# Calculated formation energy, mean nearest-neighbour distance and elastic constant C11 for crystals of space group I-4

For 6 crystals of space group I-4, the formation energy, mean nearest-neighbour distance and elastic constant C11 were calculated with PBE using the unnamed plane-wave code, and the results are collected in the table.

```
crystal,formation energy (eV/atom),mean nearest-neighbour distance (Å),C11 (GPa)
BPO4,-2.282,1.49,147.8
AlGaAg2Se4,-0.536,2.49,69.5
AlPO4,-2.631,1.58,68.2
GaPO4,-2.107,1.60,58.9
K2CdSiSe4,-0.866,2.62,48.0
In2CdSe4,-0.583,2.65,34.3
```

In this set, the elastic constant C11 was highest for BPO4, with 147.8 GPa, and lowest for In2CdSe4, with 34.3 GPa. Crystals with a higher elastic constant C11 mostly had a smaller mean nearest-neighbour distance. AlGaAg2Se4 did not follow this tendency. Its elastic constant C11 was higher than that of AlPO4 (69.5 GPa against 68.2 GPa), yet its mean nearest-neighbour distance was larger, at 2.49 Å against 1.58 Å. For BPO4 147.8 GPa, AlPO4 68.2 GPa, GaPO4 58.9 GPa, which differed only in one element taken from further down the same group, the elastic constant C11 fell at each step.